We calculated work function, surface energy and density of states near the Fermi level for 11 films with (100) faces that contain platinum. The runs used PBE in Quantum ESPRESSO. Results are in the table.

```
crystal,crystal structure,film,work function (eV),surface energy (J/m²),DOS within 0.2 eV of the Fermi level (states/eV per atom)
PtBi2(100),I4/mmm,8.5 Å,4.36,0.539,0.555
Au5Pt(100),C2/m,21.2 Å,5.20,0.807,0.376
PtIrO4(100),Cmmm,12.9 Å,6.74,0.869,0.746
LaPt2SiGe(100),P4/nmm,4.4 Å,4.09,1.148,0.731
La2AlPtSi2(100),Imm2,6.4 Å,3.70,1.261,0.809
PdPtSi2(100),Pmn2_1,5.4 Å,4.67,1.357,0.411
CoPtGe2(100),Pmn2_1,7.2 Å,4.62,1.443,0.750
TiPtSiGe(100),Pmn2_1,7.2 Å,4.42,1.495,0.772
Pd3Pt2(100),C2/m,12.1 Å,5.11,1.579,2.013
FeNiPt(100),Imm2,5.4 Å,4.56,2.087,1.123
PtMo(100),Pmma,9.0 Å,5.12,2.271,0.954
```

The surface energy ranges from 0.539 J/m² for PtBi2(100) to 2.271 J/m² for PtMo(100). The trend is positive. Crystals whose density of states near the Fermi level is higher usually show a higher surface energy. PtIrO4(100) and PdPtSi2(100) go against this. PtIrO4(100) has the higher density of states near the Fermi level (0.746 states/eV per atom against 0.411 states/eV per atom), yet its surface energy is lower: 0.869 J/m² against 1.357 J/m².